### Formation energy, band gap and volume per atom for crystals of space group P-42_1m

Here is what I got for 12 crystals of space group P-42_1m. The table lists their formation energy, band gap and volume per atom, all calculated with PBEsol in VASP.

| crystal | formation energy (eV/atom) | band gap (eV) | volume per atom (Å³) |
|---|---|---|---|
| Ag3Se2 | -0.0099 | 0.000 | 22.1 |
| Ta2CuO6 | -2.3486 | 0.000 | 11.4 |
| TiTaO4 | -2.9668 | 0.000 | 11.1 |
| Zn2Cd2TeSeS2 | -0.5644 | 0.786 | 24.8 |
| TiAg4Se2S2 | -0.4299 | 1.075 | 22.2 |
| Sr2MgPb2O7 | -1.8291 | 1.328 | 17.3 |
| Sr2MgSn2O7 | -2.2268 | 2.277 | 16.5 |
| HfSnO4 | -2.6735 | 2.552 | 12.3 |
| ZrSiO4 | -3.0001 | 2.664 | 10.2 |
| NbAlO4 | -2.8102 | 2.726 | 10.5 |
| Sr2CdSi2O7 | -2.7625 | 3.444 | 14.8 |
| Sr2MgSi2O7 | -3.0851 | 4.508 | 13.8 |

In general, the formation energy and the volume per atom go up together here. Where the formation energy is higher, the volume per atom tends to be larger too. One case that doesn't fit is NbAlO4 compared with Sr2MgSi2O7. The formation energy of NbAlO4 is -2.8102 eV/atom and that of Sr2MgSi2O7 is -3.0851 eV/atom, but the volume per atom of NbAlO4 (10.5 Å³) is smaller than the 13.8 Å³ of Sr2MgSi2O7. The mean volume per atom is 23.0 Å³ among the 3 crystals that contain selenium, against 13.1 Å³ among those that don't.